**Effective hole mass, band gap and effective electron mass of crystals that contain zinc**

Below are the effective hole mass, band gap and effective electron mass for 18 crystals that contain zinc, calculated with PW91 as implemented in GPAW. The geometries used here come from an earlier relaxation with PBEsol. The mean atomic mass column comes straight from the chemical formula rather than from the calculations.

```json
[
  {"crystal": "Mg4ZnCdAs4 (Pm)", "hole mass (mₑ)": 0.33, "mean atomic mass (u)": 57, "band gap (eV)": 0.54, "electron mass (mₑ)": 0.06},
  {"crystal": "ZnCd2Te3 (Imm2)", "hole mass (mₑ)": 0.17, "mean atomic mass (u)": 112, "band gap (eV)": 0.83, "electron mass (mₑ)": 0.07},
  {"crystal": "ZnHgS2 (P3m1)", "hole mass (mₑ)": 0.20, "mean atomic mass (u)": 83, "band gap (eV)": 0.45, "electron mass (mₑ)": 0.07},
  {"crystal": "Zn6Te5Se (C2)", "hole mass (mₑ)": 0.20, "mean atomic mass (u)": 92, "band gap (eV)": 1.24, "electron mass (mₑ)": 0.09},
  {"crystal": "Zn2Cd2Se3S (Fmm2)", "hole mass (mₑ)": 0.22, "mean atomic mass (u)": 78, "band gap (eV)": 0.91, "electron mass (mₑ)": 0.09},
  {"crystal": "Mg2Zn2TeSe3 (R3m)", "hole mass (mₑ)": 0.38, "mean atomic mass (u)": 68, "band gap (eV)": 0.50, "electron mass (mₑ)": 0.12},
  {"crystal": "Mg2Zn2Te3Se (R3m)", "hole mass (mₑ)": 0.30, "mean atomic mass (u)": 80, "band gap (eV)": 0.70, "electron mass (mₑ)": 0.12},
  {"crystal": "Zn2Cd2SeS3 (Fmm2)", "hole mass (mₑ)": 0.30, "mean atomic mass (u)": 66, "band gap (eV)": 1.24, "electron mass (mₑ)": 0.13},
  {"crystal": "MgZnSe2 (P3m1)", "hole mass (mₑ)": 0.34, "mean atomic mass (u)": 62, "band gap (eV)": 1.65, "electron mass (mₑ)": 0.13},
  {"crystal": "Zn2Cd2SeS3 (Cm)", "hole mass (mₑ)": 0.36, "mean atomic mass (u)": 66, "band gap (eV)": 1.14, "electron mass (mₑ)": 0.13},
  {"crystal": "Zn2SeS (P3m1)", "hole mass (mₑ)": 0.36, "mean atomic mass (u)": 60, "band gap (eV)": 1.43, "electron mass (mₑ)": 0.14},
  {"crystal": "CaZnCd2O4 (Amm2)", "hole mass (mₑ)": 0.46, "mean atomic mass (u)": 49, "band gap (eV)": 0.61, "electron mass (mₑ)": 0.16},
  {"crystal": "Zn4SeS3 (P-43m)", "hole mass (mₑ)": 0.33, "mean atomic mass (u)": 55, "band gap (eV)": 1.89, "electron mass (mₑ)": 0.16},
  {"crystal": "ZnS (P6_3mc)", "hole mass (mₑ)": 0.40, "mean atomic mass (u)": 49, "band gap (eV)": 2.23, "electron mass (mₑ)": 0.18},
  {"crystal": "Zn3PbTe2Se2 (Cm)", "hole mass (mₑ)": 0.58, "mean atomic mass (u)": 102, "band gap (eV)": 0.81, "electron mass (mₑ)": 0.19},
  {"crystal": "HfZnO3 (R3c)", "hole mass (mₑ)": 2.70, "mean atomic mass (u)": 58, "band gap (eV)": 3.65, "electron mass (mₑ)": 0.40},
  {"crystal": "ZnCdC2O6 (R-3)", "hole mass (mₑ)": 1.71, "mean atomic mass (u)": 30, "band gap (eV)": 3.34, "electron mass (mₑ)": 0.75},
  {"crystal": "ZnCdC2O6 (R32)", "hole mass (mₑ)": 2.13, "mean atomic mass (u)": 30, "band gap (eV)": 3.25, "electron mass (mₑ)": 0.75}
]
```

Crystals with a larger effective electron mass tend to have a larger effective hole mass as well, though the trend is not strict. One pair that goes against the trend is Zn4SeS3 and Mg2Zn2TeSe3. The effective electron mass is 0.16 mₑ for Zn4SeS3 and 0.12 mₑ for Mg2Zn2TeSe3, while the effective hole mass is 0.33 mₑ and 0.38 mₑ, so the effective hole mass of Zn4SeS3 is smaller despite its larger effective electron mass.

The 4 crystals that contain oxygen have a mean effective hole mass of 1.75 mₑ, against 0.32 mₑ for the rest. The effective hole mass is largest for HfZnO3, at 2.70 mₑ, and smallest for ZnCd2Te3, at 0.17 mₑ. These results do not show whether each crystal can be made in practice, and some of them exist only on paper.